# Point defects in crystals that contain carbon: density of states near the Fermi level and distance to the site's neighbours

Calculations with TPSS in VASP 6.6.1 were carried out for 6 point defects in crystals that contain carbon, and the resulting density of states near the Fermi level and distance to the site's neighbours are tabulated below.

```json
[
  {"crystal": "Hf2Ti2CN", "crystal structure": "Pm", "defect": "12.5% V", "DOS within 0.4 eV of the Fermi level (states/eV per atom)": 0.543, "mean distance to neighbours (Å)": 2.1052},
  {"crystal": "ScCrC2", "crystal structure": "P6_3/mmc", "defect": "N-doped, cell of 32 atoms", "DOS within 0.4 eV of the Fermi level (states/eV per atom)": 0.502, "mean distance to neighbours (Å)": 1.5426},
  {"crystal": "Hf8C5", "crystal structure": "R-3m", "defect": "12.5% Zr", "DOS within 0.4 eV of the Fermi level (states/eV per atom)": 0.415, "mean distance to neighbours (Å)": 2.2982},
  {"crystal": "Ta3WC2", "crystal structure": "P3m1", "defect": "Nb-doped, cell of 24 atoms", "DOS within 0.4 eV of the Fermi level (states/eV per atom)": 0.322, "mean distance to neighbours (Å)": 2.2016},
  {"crystal": "Ti4C3N", "crystal structure": "R-3m", "defect": "Cl-doped, cell of 32 atoms", "DOS within 0.4 eV of the Fermi level (states/eV per atom)": 0.273, "mean distance to neighbours (Å)": 2.3784},
  {"crystal": "Hf7TiC4N4", "crystal structure": "Pmm2", "defect": "Zr-doped, cell of 32 atoms", "DOS within 0.4 eV of the Fermi level (states/eV per atom)": 0.194, "mean distance to neighbours (Å)": 2.2917}
]
```

The highest density of states near the Fermi level in the table is found for Hf2Ti2CN with 12.5% V (0.543 states/eV per atom), the lowest for Zr-doped Hf7TiC4N4 (0.194 states/eV per atom). The distance to the site's neighbours mostly decreases as the density of states near the Fermi level increases. This does not hold for Hf2Ti2CN with 12.5% V and N-doped ScCrC2. The density of states near the Fermi level of Hf2Ti2CN with 12.5% V is higher, 0.543 states/eV per atom against 0.502 states/eV per atom, while its distance to the site's neighbours is larger, 2.1052 Å against 1.5426 Å.